### Films that contain indium: surface energy and mean nearest-neighbour distance

The following 8 films that contain indium were calculated with r2SCAN+D3(BJ) in the unnamed code, and the table gives their surface energy and mean nearest-neighbour distance.

| crystal | crystal structure | film | surface energy (J/m²) | mean nearest-neighbour distance (Å) |
|---|---|---|---|---|
| Sc4InN5(100) | C2/m | 4.6 Å | 3.85 | 2.00 |
| ScInN2(10-10) | R-3m | 5.6 Å | 3.04 | 2.09 |
| Sc6In2O(111) | Fm-3m | 10.3 Å | 1.54 | 2.42 |
| ScInCu2O4(11-20) | P-3m1 | 6.5 Å | 1.26 | 1.87 |
| InBiO3(11-20) | R3c | 8.8 Å | 1.26 | 2.11 |
| GaIn2AsP2(010) | Cc | 12.3 Å | 0.83 | 2.43 |
| In6SbAs2P3(10-10) | P31m | 13.0 Å | 0.65 | 2.57 |
| AlInBiAs(11-20) | R3m | 20.1 Å | 0.62 | 2.56 |

- At the upper end of the mean nearest-neighbour distance range is In6SbAs2P3(10-10) with 2.57 Å. At the lower end is ScInCu2O4(11-20) with 1.87 Å.
- There is a tendency for the surface energy to be lower in crystals whose mean nearest-neighbour distance is larger, with some exceptions.
- The tendency does not hold for ScInN2(10-10) compared with ScInCu2O4(11-20). With a larger mean nearest-neighbour distance (2.09 Å, against 1.87 Å for ScInCu2O4(11-20)), ScInN2(10-10) has a higher surface energy, 3.04 J/m² against 1.26 J/m².
- ScInN2(10-10) and InBiO3(11-20) have nearly the same mean nearest-neighbour distance (2.09 Å and 2.11 Å) but clearly different surface energies (3.04 J/m² and 1.26 J/m²).